Calculated maximum shift of a host atom and outward shift of the neighbours for tellurium vacancies in crystals that contain tellurium

Values of maximum shift of a host atom and outward shift of the neighbours were calculated for 9 tellurium vacancies in crystals that contain tellurium using PET-OMat-S+D3(BJ) in UPET and are tabulated here.

```
crystal     crystal structure                                                       defect  max. shift of a host atom (Å)  mean outward shift of neighbours (Å)
Bi5SbTe6                 P3m1                   Te vacancy (site 2 of 6), cell of 35 atoms                           0.21                                 −0.15
Ga4Te2SeS                P3m1                   Te vacancy (site 1 of 2), cell of 31 atoms                           0.41                                 −0.38
Sb2Te2S                  P3m1                   Te vacancy (site 2 of 6), cell of 44 atoms                           0.36                                 −0.18
GaTlGe2Te2                R3m                  Te vacancy (next to 3 Tl), cell of 23 atoms                           1.13                                 −0.25
BiSb3Te5S                  Cm                   Te vacancy (site 1 of 5), cell of 29 atoms                           0.25                                 −0.16
MgZnCd3Te5                R3m         Te vacancy (next to 3 Cd and 1 Mg), cell of 29 atoms                           0.84                                 −0.39
Ga3InTe4                 P3m1                   Te vacancy (site 1 of 4), cell of 31 atoms                           0.42                                 −0.40
BiSbTe3                     –  Te vacancy (next to 1 Bi and 2 Sb), sheet, cell of 19 atoms                           0.17                                 −0.08
As2Te3                   C2/m                   Te vacancy (site 1 of 3), cell of 29 atoms                           0.24                                  0.15
```

In general, a larger outward shift of the neighbours goes with a smaller maximum shift of a host atom in this table. Compare the Te vacancy in GaTlGe2Te2 and the Te vacancy in Ga3InTe4: the outward shift of the neighbours is −0.25 Å for the Te vacancy in GaTlGe2Te2 and −0.40 Å for the Te vacancy in Ga3InTe4, so the Te vacancy in GaTlGe2Te2 has the larger outward shift of the neighbours. Its maximum shift of a host atom is nevertheless larger, at 1.13 Å against 0.42 Å. Averaged over the 3 crystals that contain gallium, the outward shift of the neighbours is −0.34 Å. For the rest of the table the mean is −0.14 Å. Across the table, the Te vacancy in As2Te3 is at the top end of the outward shift of the neighbours range with 0.15 Å, and the Te vacancy in Ga3InTe4 is at the bottom end with −0.40 Å.